# Crystals of two elements: volume per atom and maximum zone-centre phonon frequency without LO shift

For 7 crystals of two elements, we calculated the volume per atom and maximum zone-centre phonon frequency without LO shift with rev-vdW-DF2, using VASP. The results are collected in the table below. The mean atomic mass is not a result of the calculations. It follows directly from the formula.

| crystal | structure | volume per atom (Å³) | max. phonon at Γ, no LO shift (cm⁻¹) | mean atomic mass (u) |
|---|---|---|---|---|
| VSe2 | CdI2 type | 19.69 | 339.9 | 69.6 |
| BAs | P3m1 | 18.30 | 823.4 | 42.9 |
| MgAg | CsCl type | 17.96 | 202.7 | 66.1 |
| FePd | CsCl type | 13.80 | 173.0 | 81.1 |
| TaO2 | CdI2 type | 12.61 | 578.5 | 71.0 |
| AgC12 | P6/mmm | 11.78 | 1566.4 | 19.4 |
| GeO2 | CdI2 type | 11.20 | 589.9 | 34.9 |

In most cases, the crystal with the higher mean atomic mass has the lower maximum zone-centre phonon frequency without LO shift. Against the tendency, the maximum zone-centre phonon frequency without LO shift of TaO2 is higher than that of MgAg (578.5 cm⁻¹ against 202.7 cm⁻¹), even though TaO2 has the higher mean atomic mass (71.0 u against 66.1 u). AgC12 has the highest maximum zone-centre phonon frequency without LO shift in the table, 1566.4 cm⁻¹, and FePd the lowest, 173.0 cm⁻¹.